**Mean nearest-neighbour distance, elastic constant C44 and elastic constant C13 of crystals of three elements: calculated values**

In the table that follows, 13 crystals of three elements are listed together with their mean nearest-neighbour distance, elastic constant C44 and elastic constant C13. These values were not measured but calculated, with PET-OMAD-S in UPET.

| crystal | structure | mean nearest-neighbour distance (Å) | C44 (GPa) | C13 (GPa) |
|---|---|---|---|---|
| CaSn2Sb2 | P-3m1 | 3.053 | 13.2 | 26.2 |
| LiSbTe2 | R-3m | 2.989 | 26.1 | 16.5 |
| Li2InAs | P4/mmm | 2.753 | 30.4 | 33.6 |
| MgAlSi | P4/nmm | 2.642 | 11.7 | 51.7 |
| ZnGa2Te4 | I-4 | 2.636 | 27.8 | 25.1 |
| TaCu2Ir | P4/mmm | 2.629 | 89.4 | 159.8 |
| BaRu2As2 | I4/mmm | 2.619 | 34.1 | 56.3 |
| Ta4BC | I422 | 2.428 | 145.1 | 177.7 |
| Ga3InP4 | I-42m | 2.378 | 50.3 | 57.5 |
| Ta3WN4 | P-3m1 | 2.196 | 228.3 | 172.2 |
| TaWN | P3m1 | 2.130 | 98.9 | 269.4 |
| Ti4VC5 | R-3m | 2.122 | 180.1 | 172.9 |
| V6AsN2 | P312 | 2.028 | 119.7 | 180.7 |

Of all the crystals listed, CaSn2Sb2 had the largest mean nearest-neighbour distance and V6AsN2 the smallest. Crystals with a higher elastic constant C13 tended to have a smaller mean nearest-neighbour distance.

This did not hold for Li2InAs and ZnGa2Te4. The elastic constant C13 of Li2InAs was higher (33.6 GPa against 25.1 GPa), while its mean nearest-neighbour distance was larger (2.753 Å against 2.636 Å). A further exception was Ta4BC. Its elastic constant C13 (177.7 GPa) was higher than that of Ta3WN4 (172.2 GPa), yet its mean nearest-neighbour distance (2.428 Å) was larger than the 2.196 Å found for Ta3WN4.